### Computed density, formation energy and mean nearest-neighbour distance of crystals that contain tantalum

We calculated the density, formation energy and mean nearest-neighbour distance of 7 crystals that contain tantalum with PBE. The calculations were run in the unnamed plane-wave code, and the results are collected in the table below. The mean atomic mass needs no calculation of this kind, since it is fixed by the formula of each crystal.

```
crystal	structure	density (g/cm³)	formation energy (eV/atom)	mean nearest-neighbour distance (Å)	mean atomic mass (u)
TaNbCoRu5	Immm	12.097	-0.15	2.7289	105
TaAl10W	P312	5.531	-0.17	2.7727	53
Ta2Nb3P5	R-3m	8.116	-0.57	2.5246	80
TiTa2CN2	Pm	10.885	-0.89	2.0951	75
TaNb3AsP3	Cm	7.946	-0.92	2.5506	78
Ta2NbBiO10	Pm	6.570	-2.21	1.9289	59
LaScTa2O8	Cm	6.707	-3.14	1.9909	56
```

As a rule, crystals with a larger mean nearest-neighbour distance also have a higher formation energy, though the tendency is not strict. One exception is TaAl10W. Its mean nearest-neighbour distance is larger than that of TaNbCoRu5 (2.7727 Å against 2.7289 Å), yet its formation energy is lower (-0.17 eV/atom against -0.15 eV/atom). The mean nearest-neighbour distance ranges from 1.9289 Å for Ta2NbBiO10 to 2.7727 Å for TaAl10W.